The table covers 16 crystals that contain tin. Their minimum direct gaps were not measured but calculated, using PBE0@PBE as implemented in GPAW. The structures used here had first been relaxed with PBEsol. Mean atomic masses were taken from the formulas, not from the calculations.

| crystal | structure | mean atomic mass (u) | minimum direct gap (eV) |
|---|---|---|---|
| Si4Ge5Sn | Cm | 59 | 1.7 |
| Sn3N4 | P6_3/m | 59 | 2.0 |
| Ge3Sn3N8 | R3 | 49 | 2.5 |
| Si6Ge7Sn | R3 | 57 | 2.6 |
| La2CdSnO6 | P2_1/c | 60 | 3.5 |
| Ge5SnN8 | I-4 | 42 | 3.5 |
| Sn2CN4 | Aea2 | 44 | 3.7 |
| HfSn3O8 | P-4m2 | 55 | 3.7 |
| Si5SnC6 | P31m | 28 | 3.9 |
| HfSiSn2O8 | Pm | 48 | 4.5 |
| Hf3SnO8 | Cmmm | 65 | 4.6 |
| SnSiO4 | Cmmm | 35 | 4.8 |
| SnPbO3 | cubic perovskite | 75 | 5.1 |
| Ba2SnO4 | I4/mmm | 65 | 5.5 |
| SnSiO4 | C222_1 | 35 | 5.6 |
| Mg2GeSnO6 | R3 | 34 | 5.8 |

At the two ends of the range of minimum direct gap stood Mg2GeSnO6 with 5.8 eV and Si4Ge5Sn with 1.7 eV. Knowing the mean atomic mass of a crystal here gave no clear indication of its minimum direct gap. The 9 crystals that contain oxygen averaged 4.8 eV in minimum direct gap, while all other crystals averaged 2.8 eV. A close match in mean atomic mass (59 u for Si4Ge5Sn, 60 u for La2CdSnO6) did not carry over to the minimum direct gap, which was 1.7 eV and 3.5 eV respectively.